Lattice parameter c, shear modulus and mean nearest-neighbour distance of crystals of space group P31m that contain nitrogen

The table below lists the lattice parameter c, shear modulus and mean nearest-neighbour distance of 9 crystals of space group P31m that contain nitrogen, all calculated with SevenNet-l3i5 in SevenNet 0.13.0.

| crystal | c (Å) | shear modulus (GPa) | mean nearest-neighbour distance (Å) |
|---|---|---|---|
| Zr3Hf2NbC3N3 | 5.497 | 128.8 | 2.28 |
| Zr3HfNb2C3N3 | 5.499 | 134.2 | 2.27 |
| In6AsN5 | 6.005 | 36.6 | 2.23 |
| Sc6AsN5 | 5.490 | 28.4 | 2.14 |
| Sc5AlN6 | 4.510 | 57.6 | 2.06 |
| AlGa3In2N6 | 5.387 | 76.0 | 1.97 |
| Al6AsN5 | 5.279 | 79.2 | 1.96 |
| Al2Ga3InN6 | 5.245 | 89.3 | 1.95 |
| Al5GaN6 | 5.056 | 111.3 | 1.91 |

Where the mean nearest-neighbour distance is larger, the lattice parameter c is mostly larger as well, though not in every case. Zr3Hf2NbC3N3 goes against this: its mean nearest-neighbour distance is larger than that of In6AsN5 (2.28 Å against 2.23 Å), yet its lattice parameter c is smaller (5.497 Å against 6.005 Å). Of the crystals listed, Zr3Hf2NbC3N3 has the largest mean nearest-neighbour distance, at 2.28 Å, whilst Al5GaN6 has the smallest, at 1.91 Å.